Computed Poisson's ratio and minimum direct gap for a set of crystals that contain aluminium

The table lists the Poisson's ratio and minimum direct gap of 10 crystals that contain aluminium, all calculated with r2SCAN in the unnamed code.

| crystal | Poisson's ratio | minimum direct gap (eV) |
|---|---|---|
| LiAlCo4Se8 (F-43m) | 0.28 | 0.960 |
| ZnAlGaO4 (Imma) | 0.29 | 3.980 |
| Al2InSbAs2 (P3m1) | 0.27 | 0.157 |
| AlInO3 (R32) | 0.30 | 3.546 |
| AlGaAg2O4 (R-3m) | 0.35 | 2.716 |
| Al5Ga3Sb4As4 (Cm) | 0.25 | 0.401 |
| AlGa2In3As6 (P31m) | 0.27 | 0.448 |
| AlInAsP (Pmm2) | 0.27 | 1.569 |
| Al4SbAsP2 (Cm) | 0.26 | 1.192 |
| Y3AlN4 (Pm) | 0.35 | 2.209 |

Averaged over the 5 crystals that contain arsenic, the Poisson's ratio is 0.26. For the remaining crystals it is 0.31. The minimum direct gap and the Poisson's ratio tend to rise together: a larger minimum direct gap usually comes with a higher Poisson's ratio. The tendency does not hold for ZnAlGaO4 and Y3AlN4. The minimum direct gap of ZnAlGaO4 is larger (3.980 eV against 2.209 eV), but its Poisson's ratio is lower (0.29 against 0.35).

A calculated result does not mean that the crystal can be made. Some of these crystals are so far only on paper.